# Calculated elastic constant C44, shear modulus and Poisson's ratio of crystals that contain carbon

This table covers 13 crystals that contain carbon. For each crystal it gives the elastic constant C44, shear modulus and Poisson's ratio. The values come from calculations with PET-MAD-S 1.6 in UPET 0.3.1.

| crystal | C44 (GPa) | shear modulus (GPa) | Poisson's ratio |
|---|---|---|---|
| VMoC2 (R3m) | 46 | 47 | 0.40 |
| TaMoC2 (R3m) | 49 | 40 | 0.42 |
| Si2SnC (P31m) | 60 | 69 | 0.24 |
| LaB2C2 (P4/mbm) | 69 | 95 | 0.22 |
| TaNbWC3 (I4mm) | 79 | 128 | 0.30 |
| TaSiC2 (R3m) | 79 | 107 | 0.28 |
| Zr2Nb2CN (P4mm) | 81 | 84 | 0.28 |
| Si5PbC6 (P3m1) | 110 | 137 | 0.20 |
| TaWC (P3m1) | 111 | 129 | 0.31 |
| Hf2MoCN2 (P3m1) | 139 | 118 | 0.28 |
| HfNbC2 (P4/mmm) | 139 | 178 | 0.21 |
| Ta2NbWC4 (R3m) | 205 | 144 | 0.28 |
| V2WCN2 (P3m1) | 220 | 234 | 0.19 |

The elastic constant C44 ranges from 46 GPa for VMoC2 to 220 GPa for V2WCN2. As a rule, a higher elastic constant C44 goes with a higher shear modulus in this table. The tendency does not hold for Hf2MoCN2 and Si5PbC6. The elastic constant C44 of Hf2MoCN2 is 139 GPa, that of Si5PbC6 is 110 GPa. The shear modulus of Hf2MoCN2 is 118 GPa, that of Si5PbC6 is 137 GPa, so it is lower for Hf2MoCN2. 4 crystals in the table contain tungsten. Their mean elastic constant C44 is 154 GPa. The mean for the others is 86 GPa.